Gap between filled and empty levels and maximum atomic spin moment across point defects in crystals that contain fluorine

In this section we look at 18 point defects in crystals that contain fluorine, whose gap between filled and empty levels and maximum atomic spin moment were calculated with mBJ in VASP and are given in the table below. The crystal structures used here had been relaxed beforehand with r2SCAN.

| crystal | crystal structure | defect | gap between filled and empty levels (eV) | max. spin moment of an atom (μB) |
|---|---|---|---|---|
| SrF2 | fluorite | H interstitial, cell of 25 atoms | 9.3 | 0.505 |
| KMgF3 | cubic perovskite | F vacancy, cell of 39 atoms | 6.3 | 0.033 |
| LiF | rock salt | Li interstitial, cell of 33 atoms | 5.2 | 0.079 |
| NaHF2 | R-3m | Pb-doped, cell of 32 atoms | 3.5 | 0.374 |
| ZnF2 | Pbcn | 25% Cu | 3.2 | 0.888 |
| YScF6 | Fm-3m | Ti-doped, cell of 32 atoms | 2.8 | 0.919 |
| AgHF2 | R-3m | F vacancy, cell of 31 atoms | 2.7 | 0.052 |
| Cs2PtF6 | P-3m1 | 25% Sr | 2.3 | 0.717 |
| BaClF | P4/nmm | Se-doped, cell of 24 atoms | 2.3 | 0.612 |
| Mg3CdF8 | P2/m | F vacancy (site 4 of 4), cell of 23 atoms | 2.3 | 0.189 |
| PbF2 | Pnma | F vacancy (4-fold site), cell of 23 atoms | 1.8 | 0.213 |
| BaIF | P4/nmm | S-doped, cell of 24 atoms | 1.5 | 0.535 |
| Cs2InAgF6 | Fm-3m | 8.33% O | 0.4 | 0.408 |
| GaF3 | R-3c | Cd-doped, cell of 32 atoms | 0.0 | 0.159 |
| SrClF | P4/nmm | Te-doped, cell of 24 atoms | 0.0 | 0.490 |
| KNaMg2F6 | P4/mmm | 16.7% O | 0.0 | 0.903 |
| LiHF2 | R-3m | S-doped, cell of 32 atoms | 0.0 | 0.769 |
| CaF2 | fluorite | 25% K | 0.0 | 0.140 |

Comparing the maximum atomic spin moment with the gap between filled and empty levels, we find no clear pattern connecting the two for these crystals.